## Point defects in crystals that contain titanium: density of states near the Fermi level, change in volume per atom and distance to the site's neighbours

Listed below are 15 point defects in crystals that contain titanium together with their density of states near the Fermi level, change in volume per atom and distance to the site's neighbours. All values were obtained from PBE calculations performed in Quantum ESPRESSO.

| crystal | crystal structure | defect | DOS within 0.4 eV of the Fermi level (states/eV per atom) | change in volume (%) | mean distance to neighbours (Å) |
|---|---|---|---|---|---|
| Ti4Al7Co | Pmmm | 14.3% Zn | 0.67 | −0.77 | 2.80 |
| TiRu | CsCl type | Sc-doped, cell of 32 atoms | 0.28 | 0.75 | 2.72 |
| TiMoN2 | P3m1 | 25% P | 0.56 | 10.86 | 2.46 |
| Ti8CN7 | Cmmm | 7.14% P | 0.42 | 3.79 | 2.31 |
| Ti3Ta3Al2C4 | P3m1 | 16.7% Hf | 0.31 | 1.65 | 2.29 |
| ZrTiN2 | C2/m | 12.5% Nb | 0.41 | −0.86 | 2.23 |
| ZrTi2N3 | I4/mmm | W-doped, cell of 30 atoms | 0.41 | 0.20 | 2.22 |
| Ti4C3N | Pm-3m | O-doped, cell of 32 atoms | 0.26 | 0.16 | 2.21 |
| Ti5Al2C3 | R-3m | 16.7% B | 0.44 | 1.32 | 2.20 |
| TiWCN | P3m1 | 25% Ta | 0.36 | 1.15 | 2.20 |
| TiMo3CN3 | P3m1 | 5.56% B | 0.44 | 0.79 | 2.18 |
| Ti2C | Fd-3m | 12.5% B | 0.58 | 1.01 | 2.16 |
| Ti5C2N3 | I4/mmm | 20% W | 0.41 | 1.28 | 2.16 |
| HfTi3N4 | P4/mmm | 12.5% C | 0.38 | 0.86 | 2.13 |
| TiC | P6_3/mmc | N-doped, cell of 32 atoms | 0.18 | −0.58 | 2.10 |

Within the present data, the change in volume per atom gives little indication of the density of states near the Fermi level. Values of the density of states near the Fermi level lie between 0.18 states/eV per atom, for N-doped TiC, and 0.67 states/eV per atom, for Ti4Al7Co with 14.3% Zn.